# Calculated bulk modulus, Debye temperature and Young's modulus of crystals that contain arsenic

For 11 crystals that contain arsenic, bulk modulus, Debye temperature and Young's modulus were calculated with PET-OMat-S in UPET 0.3.1 and are tabulated below.

| crystal | structure | bulk modulus (GPa) | elastic Debye temperature (K) | Young's modulus (GPa) |
|---|---|---|---|---|
| CdAg2HgAs2S6 | P1 | 26.66 | 186.2 | 34.00 |
| AlIn6Sb3As4 | R3m | 43.25 | 216.1 | 56.34 |
| In6SbAsP4 | Pm | 50.51 | 257.3 | 68.95 |
| Al2GaCd3As3Se3 | Cm | 52.19 | 256.4 | 65.92 |
| Ga4Sb2AsP | Pm | 52.63 | 282.1 | 79.87 |
| Al4GaAs5 | Imm2 | 65.21 | 368.6 | 99.22 |
| AlGa5As2N4 | Cm | 109.89 | 444.1 | 149.94 |
| Ga6AsN5 | Cm | 129.02 | 500.0 | 188.67 |
| TaAs | NiAs type | 166.15 | 366.3 | 250.89 |
| OsAsP | P2_12_12 | 185.53 | 439.7 | 285.45 |
| Hf2Ni8AsP3 | Amm2 | 189.87 | 409.2 | 202.66 |

Values of Debye temperature run from 186.2 K (CdAg2HgAs2S6) up to 500.0 K (Ga6AsN5). A higher bulk modulus mostly goes with a higher Debye temperature.

An exception: Hf2Ni8AsP3 has the higher bulk modulus (189.87 GPa against 129.02 GPa for Ga6AsN5) but a lower Debye temperature (409.2 K against 500.0 K). Compared with AlGa5As2N4, TaAs too has a higher bulk modulus (166.15 GPa to 109.89 GPa) and yet a lower Debye temperature (366.3 K to 444.1 K). Crystals that contain antimony (3 in all) average 251.8 K in Debye temperature, against 371.3 K for the remaining ones.